Table of density of states near the Fermi level and maximum atomic spin moment for point defects in crystals that contain titanium

Here we look at 11 point defects in crystals that contain titanium. The table shows their density of states near the Fermi level and maximum atomic spin moment. We calculated these values with PBEsol, using Quantum ESPRESSO 7.5.

| crystal | crystal structure | defect | DOS within 0.4 eV of the Fermi level (states/eV per atom) | max. spin moment of an atom (μB) |
|---|---|---|---|---|
| TiNbCo4 | F-43m | Nb-on-Ti antisite, cell of 24 atoms | 1.440 | 0.4 |
| TiAl2Co2 | I4mm | 25% Ge | 0.768 | 0.3 |
| TiAu2 | I4/mmm | 20% Ta | 0.673 | 0.2 |
| TiCo2Sn | Heusler | 6.25% Ni | 0.631 | 1.1 |
| TiCrN2 | P4/mmm | Mn-doped, cell of 32 atoms | 0.471 | 2.6 |
| TiWCN | P3m1 | 25% Zr | 0.469 | 0.0 |
| TiVO4 | Cmmm | 6.25% Cl | 0.454 | 1.0 |
| TiAlO3 | R3c | Ti-on-Al antisite, cell of 40 atoms | 0.420 | 0.6 |
| Ti2CrCN2 | P-3m1 | S-doped, cell of 24 atoms | 0.406 | 2.0 |
| Ti3CrN4 | Pm-3m | Bi-doped, cell of 32 atoms | 0.364 | 1.9 |
| TiTa3W2N6 | P3m1 | 5.56% P | 0.358 | 0.0 |

Sorting the crystals by density of states near the Fermi level does not sort them by maximum atomic spin moment. No clear link between the two appears here.